Each of the 12 point defects in crystals that contain thorium in the table was calculated with r2SCAN in the unnamed code, and the columns give the resulting maximum gap near the Fermi level and maximum atomic spin moment.

\begin{tabular}{lrrrr}
\hline
crystal & crystal structure & defect & max. gap near the Fermi level (eV) & max. spin moment of an atom (μB) \\
\hline
ThHf2O6 & P-31m & 2.78\% N & 2.9 & 0.66 \\
ThSeO & P4/nmm & As-doped, cell of 24 atoms & 0.6 & 0.44 \\
Th2BrN2Cl & P2\_1/m & Te-doped, cell of 24 atoms & 2.4 & 0.41 \\
ThRbCuS3 & Cmcm & H interstitial, cell of 37 atoms & 1.3 & 0.40 \\
ThSiO4 & I4\_1/amd & Th vacancy, cell of 35 atoms & 4.3 & 0.40 \\
ThCs2Cl6 & P-3m1 & Cl interstitial, cell of 28 atoms & 4.6 & 0.35 \\
ThTi2O6 & C2/c & H interstitial, cell of 37 atoms & 3.2 & 0.29 \\
ThCl4 & I4\_1/amd & H interstitial, cell of 31 atoms & 4.2 & 0.20 \\
Th2SiGeO8 & I-4m2 & B-doped, cell of 48 atoms & 4.6 & 0.17 \\
ThNa2F6 & P-62m & Na vacancy, cell of 26 atoms & 7.3 & 0.10 \\
ThGeO4 & I4\_1/amd & La-doped, cell of 36 atoms & 4.5 & 0.08 \\
ThO2 & fluorite & H-doped, cell of 24 atoms & 4.5 & 0.05 \\
\hline
\end{tabular}

- The maximum gap near the Fermi level ranges from 0.6 eV for As-doped ThSeO to 7.3 eV for the Na vacancy in ThNa2F6.
- As a tendency, maximum gap near the Fermi level and maximum atomic spin moment move in opposite directions across these crystals.
- Against this tendency, ThHf2O6 with 2.78% N combines a larger maximum gap near the Fermi level than the H interstitial in ThRbCuS3 (2.9 eV against 1.3 eV) with a maximum atomic spin moment that is larger (0.66 μB against 0.40 μB).
- A further exception is the Th vacancy in ThSiO4, which has a larger maximum gap near the Fermi level than the H interstitial in ThTi2O6 (4.3 eV against 3.2 eV) but a larger maximum atomic spin moment (0.40 μB against 0.29 μB).